## Results for crystals of the CdI2 type: lattice parameter a and density

For this report I calculated the lattice parameter a and density of 16 crystals of the CdI2 type with r2SCAN+rVV10, using VASP 6.6.1, and the results are collected in the table. The mean atomic mass follows from the formula of each crystal and was not obtained from the calculations.

```
crystal	a (Å)	density (g/cm³)	mean atomic mass (u)
NiO2	2.779	5.243	30.2
TiSe2	3.546	5.159	68.6
PbI2	4.569	5.995	153.7
PtO2	3.134	11.044	75.7
PdO2	3.057	6.924	46.1
HfSe2	3.749	7.391	112.1
ZrSe2	3.791	5.371	83.1
BaGe2	4.223	5.704	94.2
MgI2	4.154	4.482	92.7
CdI2	4.254	5.625	122.1
SnSe2	3.824	5.821	92.2
BaSn2	4.687	5.883	124.9
SiS2	3.280	2.796	30.7
PbBr2	4.405	5.766	122.3
PdTe2	4.053	8.144	120.5
GeI2	4.228	5.068	108.8
```

When I compared the lattice parameter a with the mean atomic mass, a larger lattice parameter a was most of the time linked to a higher mean atomic mass. For MgI2 and HfSe2, the relation is reversed. The lattice parameter a of MgI2 is larger (4.154 Å against 3.749 Å), but its mean atomic mass is lower (92.7 u against 112.1 u).